Calculations with PBE in CP2K were carried out for 17 crystals of space group I-4m2. The table gives the resulting minimum direct gap, density and formation energy. Calculations with PBE commonly produce slightly enlarged volumes and, as a consequence, slightly low densities.

| crystal | minimum direct gap (eV) | density (g/cm³) | formation energy (eV/atom) |
|---|---|---|---|
| Si4PbC5 | 1.091 | 5.29 | 0.2015 |
| Al2InSb3 | 0.557 | 4.58 | −0.1616 |
| Al2InSbP2 | 0.838 | 3.80 | −0.3195 |
| AlGa2In2N5 | 0.701 | 5.84 | −0.3937 |
| MgHg2S3 | 0.442 | 5.56 | −0.5549 |
| Zn3Te2S | 0.936 | 5.06 | −0.5625 |
| Cd3Se2S | 0.603 | 5.08 | −0.6705 |
| YScAl2Ga4N8 | 2.160 | 4.74 | −0.8907 |
| MgCd2S3 | 1.536 | 3.74 | −0.8931 |
| Mg3Se2S | 2.394 | 2.77 | −1.2397 |
| MgScS2I | 1.998 | 3.13 | −1.3539 |
| Mg3Cd2O5 | 0.888 | 4.41 | −1.8937 |
| YTaGe2O8 | 3.398 | 6.16 | −2.3191 |
| Li2ScInO4 | 3.021 | 4.47 | −2.3275 |
| Hf2SiSnO8 | 3.405 | 7.25 | −2.6841 |
| ScNbO4 | 2.238 | 4.14 | −3.0341 |
| YNbO4 | 2.307 | 4.51 | −3.0539 |

Of the crystals in the table, Si4PbC5 has the highest formation energy at 0.2015 eV/atom, and YNbO4 the lowest at −3.0539 eV/atom. There is a general tendency for the minimum direct gap to be smaller in crystals with a higher formation energy. The tendency does not hold for Si4PbC5 and Cd3Se2S: with 0.2015 eV/atom the formation energy of Si4PbC5 is higher than the −0.6705 eV/atom of Cd3Se2S, while the minimum direct gap of Si4PbC5, 1.091 eV, is larger than that of Cd3Se2S, 0.603 eV. For the 6 crystals that contain oxygen, the formation energy averages −2.5521 eV/atom. The corresponding figure for the other crystals is −0.6217 eV/atom.